### Films that contain gallium and their calculated mean nearest-neighbour distance and surface energy

The table below lists the mean nearest-neighbour distance and surface energy of 12 films that contain gallium, calculated at the MACE-MPA-0 level with MACE 0.3.16.

```
crystal           crystal structure    film  mean nearest-neighbour distance (Å)  surface energy (J/m²)
GaBSO2(010)                    Ima2  18.0 Å                                1.677                    0.3
Ga2SiGeO7(010)                   Cm   8.2 Å                                1.750                    1.2
GaCuO2(11-20)              P6_3/mmc   4.5 Å                                1.854                    1.0
Ga2PN(100)                   Pmn2_1   7.0 Å                                2.009                    0.5
Ga3As2P(010)                   Imm2  17.8 Å                                2.407                    0.6
GaIn2P3(11-20)                 P3m1   6.1 Å                                2.448                    0.6
Al2GaSb2As(100)                Imm2   4.2 Å                                2.516                    0.4
AlGa2Sb2As(010)                Imm2   8.5 Å                                2.569                    0.5
La2AlGa3Ni2(100)               Cmmm  10.6 Å                                2.604                    1.1
LiGaGe(11-20)                P6_3mc   8.4 Å                                2.605                    0.6
ScGa4Mo2(101)                I4/mmm  12.3 Å                                2.606                    1.4
GaInSb2(010)                     Cm   8.7 Å                                2.868                    0.3
```

In this set of crystals, knowing the mean nearest-neighbour distance gives little indication of the surface energy.